The table lists mean nearest-neighbour distance and lattice parameter c for 9 crystals of the NiAs type that contain tellurium, calculated with CHGNet 0.3.0 in the chgnet package.

\begin{tabular}{lrr}
\hline
crystal & mean nearest-neighbour distance (Å) & c (Å) \\
\hline
PbTe & 3.295 & 8.081 \\
ZrTe & 2.939 & 7.953 \\
GeTe & 3.019 & 7.496 \\
CrTe & 2.855 & 6.296 \\
MnTe & 2.841 & 6.064 \\
PtTe & 2.830 & 5.875 \\
CoTe & 2.615 & 5.327 \\
NiTe & 2.645 & 5.240 \\
FeTe & 2.614 & 5.097 \\
\hline
\end{tabular}

The largest mean nearest-neighbour distance belongs to PbTe (3.295 Å), the smallest to FeTe (2.614 Å). Crystals with a larger mean nearest-neighbour distance mostly have a larger lattice parameter c as well. Against this tendency, the mean nearest-neighbour distance of GeTe exceeds that of ZrTe (3.019 Å against 2.939 Å), while its lattice parameter c is smaller: 7.496 Å against 7.953 Å.